### Longitudinal speed of sound, transverse speed of sound and lattice parameter a for crystals of space group I-42d that contain phosphorus

We calculated the longitudinal speed of sound, transverse speed of sound and lattice parameter a of 11 crystals of space group I-42d that contain phosphorus. The method was PET-OMAD-S, and the program was UPET 0.3.1. The results are in the table.

| crystal | longitudinal speed of sound (km/s) | transverse speed of sound (km/s) | a (Å) |
|---|---|---|---|
| ZnSiP2 | 6.82 | 3.9 | 5.35 |
| GaAlP2 | 6.54 | 3.7 | 5.45 |
| LiPN2 | 9.52 | 5.8 | 4.54 |
| Si2BP | 9.23 | 5.6 | 4.95 |
| MgGeP2 | 5.97 | 3.2 | 5.76 |
| CdGeP2 | 5.00 | 2.7 | 5.72 |
| ZnSnP2 | 5.07 | 2.8 | 5.62 |
| CdSnP2 | 4.56 | 2.5 | 5.89 |
| CuPN2 | 8.03 | 4.2 | 4.41 |
| In2AsP | 4.33 | 2.3 | 5.99 |
| ZnGeP2 | 5.82 | 3.3 | 5.43 |

In2AsP had the largest lattice parameter a in the table, 5.99 Å. CuPN2 had the smallest, 4.41 Å. We saw a tendency in the table. Where the transverse speed of sound was higher, the lattice parameter a was mostly smaller. GaAlP2 went against this. Its transverse speed of sound was higher than that of ZnGeP2 (3.7 km/s against 3.3 km/s). Yet its lattice parameter a was larger: 5.45 Å against 5.43 Å. The series ZnSiP2 5.35 Å, ZnGeP2 5.43 Å, ZnSnP2 5.62 Å replaced one element by the next in its group. Each step raised the lattice parameter a.